Crystals of three elements: maximum zone-centre phonon frequency without LO shift, maximum atomic spin moment and degree of spin polarisation near the Fermi level

Here are 6 crystals of three elements. The maximum zone-centre phonon frequency without LO shift, maximum atomic spin moment and degree of spin polarisation near the Fermi level in each row come from PBEsol calculations run in the unnamed code.

| crystal | max. phonon at Γ, no LO shift (cm⁻¹) | max. spin moment of an atom (μB) | degree of spin polarisation (%) |
|---|---|---|---|
| Mn2TeSe (R3m) | 223.82 | 4.19 | 45 |
| RbFe2Bi2 (I4/mmm) | 236.01 | 2.25 | 11 |
| VBO3 (R-3c) | 1185.88 | 1.55 | 100 |
| NbCo6Mo (P4/mmm) | 250.90 | 0.95 | 15 |
| VAlCo2 (Heusler) | 362.10 | 0.89 | 82 |
| Co2AuSn (P4/mmm) | 238.96 | 0.65 | 64 |

The maximum zone-centre phonon frequency without LO shift ranges from 223.82 cm⁻¹ for Mn2TeSe up to 1185.88 cm⁻¹ for VBO3. Crystals with a higher maximum zone-centre phonon frequency without LO shift mostly have a higher degree of spin polarisation near the Fermi level too. Compare RbFe2Bi2 and Mn2TeSe. The maximum zone-centre phonon frequency without LO shift of RbFe2Bi2 is higher, 236.01 cm⁻¹ against 223.82 cm⁻¹, but its degree of spin polarisation near the Fermi level is lower: 11 % against 45 %. The maximum zone-centre phonon frequency without LO shift of RbFe2Bi2 is 236.01 cm⁻¹, that of Co2AuSn 238.96 cm⁻¹, close to each other. Yet the degree of spin polarisation near the Fermi level is 11 % for RbFe2Bi2 and 64 % for Co2AuSn.